Minimum direct gap and lattice parameter b across crystals of space group Amm2 that contain oxygen

Here we give the minimum direct gap and lattice parameter b for 17 crystals of space group Amm2 that contain oxygen. These are calculated values, obtained with PBE in ABINIT 10.8.3.

```
crystal    minimum direct gap (eV)  b (Å)
SrTiO3                       2.572  5.582
TiGeO3                       2.414  5.587
NaNbO3                       3.094  5.661
PbTiO3                       2.643  5.690
Sr2HfTiO6                    3.255  5.762
KNbO3                        3.086  5.787
HfTiPb2O6                    2.829  5.814
Ba2HfTiO6                    3.208  5.882
BaCaZr2O6                    3.747  5.891
BaZr2SnO6                    3.491  5.940
BaZr2PbO6                    3.813  5.945
Zn3CdO4                      0.227  6.726
CsNbO3                       4.229  7.222
CaTi2SnO6                    1.869  7.564
CaTi2PbO6                    2.579  7.600
SrCaTi2O6                    2.778  7.674
MgZn2CdO4                    0.791  7.970
```

- Zn3CdO4 and CsNbO3 mark the lower and upper limits of the minimum direct gap, with 0.227 eV and 4.229 eV respectively.
- Knowing the lattice parameter b of a crystal in this set tells us little about its minimum direct gap.
- Mean minimum direct gap: 3.684 eV for the 3 crystals that contain zirconium, 2.541 eV for all others.